# Calculated volume per atom, band gap and effective hole mass for crystals that contain aluminium

This table reports calculated volume per atom, band gap and effective hole mass for 14 crystals that contain aluminium. The calculations used MS2 in VASP 6.6.1.

| crystal | structure | volume per atom (Å³) | band gap (eV) | hole mass (mₑ) |
|---|---|---|---|---|
| AlSb | wurtzite | 29.422 | 1.4 | 0.260 |
| YScAlN3 | C2/m | 11.725 | 0.6 | 0.384 |
| Sc2AlN3 | Immm | 10.476 | 0.8 | 0.416 |
| YSc3AlN5 | Cm | 11.528 | 0.6 | 0.445 |
| ScAl2In3N6 | P31m | 13.541 | 1.3 | 0.525 |
| Sc3AlInN5 | Cm | 11.080 | 1.5 | 0.602 |
| YAlInN3 | C2/m | 12.073 | 1.7 | 0.631 |
| ScAl2Ga2N5 | R3m | 11.508 | 2.7 | 0.655 |
| AlN | wurtzite | 10.357 | 4.7 | 0.666 |
| YAlO3 | cubic perovskite | 9.947 | 3.2 | 0.740 |
| ScAl2In2N5 | R3m | 13.264 | 1.2 | 0.776 |
| Sc2AlGaO6 | R3 | 10.392 | 4.8 | 1.563 |
| ScAlP2 | P3m1 | 23.356 | 1.9 | 1.911 |
| Y2ScAl2N5 | R3m | 14.182 | 2.4 | 3.456 |

Y2ScAl2N5 has the largest effective hole mass in the table (3.456 mₑ), and AlSb the smallest effective hole mass (0.260 mₑ). A larger effective hole mass generally goes with a larger band gap in this set.

The tendency does not hold for ScAl2In2N5 relative to YAlInN3: with 0.776 mₑ against 0.631 mₑ, ScAl2In2N5 has the larger effective hole mass, but its band gap of 1.2 eV is smaller than that of YAlInN3, 1.7 eV. ScAlP2 and AlN do not follow the tendency either. The effective hole mass of ScAlP2 (1.911 mₑ) is larger than that of AlN (0.666 mₑ), and the band gap of ScAlP2 (1.9 eV) is nevertheless smaller than that of AlN (4.7 eV). ScAl2Ga2N5 and AlN have nearly the same effective hole mass (0.655 mₑ and 0.666 mₑ), but their band gap differs clearly: 2.7 eV against 4.7 eV. These calculations do not settle whether all the crystals considered can be made, and several exist only on paper.